Volume per atom and lattice parameter c across crystals of the WC type

The table below lists the volume per atom and lattice parameter c of 16 crystals of the WC type, calculated with AM05 in SIESTA.

\begin{tabular}{lrr}
\hline
crystal & volume per atom (Å³) & c (Å) \\
\hline
TiAg & 16.504 & 4.82 \\
TiZn & 14.970 & 4.76 \\
TiCu & 13.744 & 4.52 \\
TiNi & 13.109 & 4.04 \\
WGe & 15.615 & 3.63 \\
GeS & 19.541 & 3.53 \\
WSi & 14.589 & 3.52 \\
ZrS & 17.300 & 3.43 \\
HfS & 16.626 & 3.41 \\
TiS & 14.391 & 3.20 \\
InN & 13.289 & 2.93 \\
WN & 10.098 & 2.88 \\
TaN & 10.617 & 2.87 \\
NbN & 10.676 & 2.86 \\
MoN & 9.917 & 2.83 \\
VN & 8.391 & 2.63 \\
\hline
\end{tabular}

On the whole, crystals with a larger lattice parameter c also tend to have a larger volume per atom, although the trend is not without exceptions. The tendency does not hold for TiCu and HfS. With a larger lattice parameter c (4.52 Å against 3.41 Å), TiCu still has a smaller volume per atom (13.744 Å³ against 16.626 Å³).